Young's modulus, elastic constant C12 and elastic constant C13 for a set of crystals that contain aluminium

We calculate the Young's modulus, elastic constant C12 and elastic constant C13 of 9 crystals that contain aluminium. We use revPBE+D3(BJ) and run the calculations in CP2K. The table below shows the results.

| crystal | structure | Young's modulus (GPa) | C12 (GPa) | C13 (GPa) |
|---|---|---|---|---|
| AlInO3 | R32 | 228.4 | 161.9 | 112 |
| AlN | wurtzite | 313.8 | 137.9 | 104 |
| Al2AsP | R3m | 117.2 | 53.8 | 44 |
| Al3As2P | P3m1 | 114.3 | 52.0 | 42 |
| AlIn2As3 | P3m1 | 77.3 | 42.0 | 36 |
| AlSb | wurtzite | 77.7 | 40.4 | 28 |
| AlIn2Sb3 | P3m1 | 59.1 | 32.5 | 28 |
| InAlSb2 | P-4m2 | 63.7 | 22.8 | 39 |
| AlBSb2 | P-4m2 | 114.6 | 22.2 | 50 |

The mean elastic constant C13 is 36 GPa for the 4 crystals that contain antimony and 68 GPa for all others. As a rule, a higher elastic constant C13 comes with a higher Young's modulus. The rule is a tendency, not a law. An exception is InAlSb2 against AlSb: InAlSb2 has the higher elastic constant C13 of the two (39 GPa against 28 GPa), yet its Young's modulus of 63.7 GPa is lower than that of AlSb (77.7 GPa).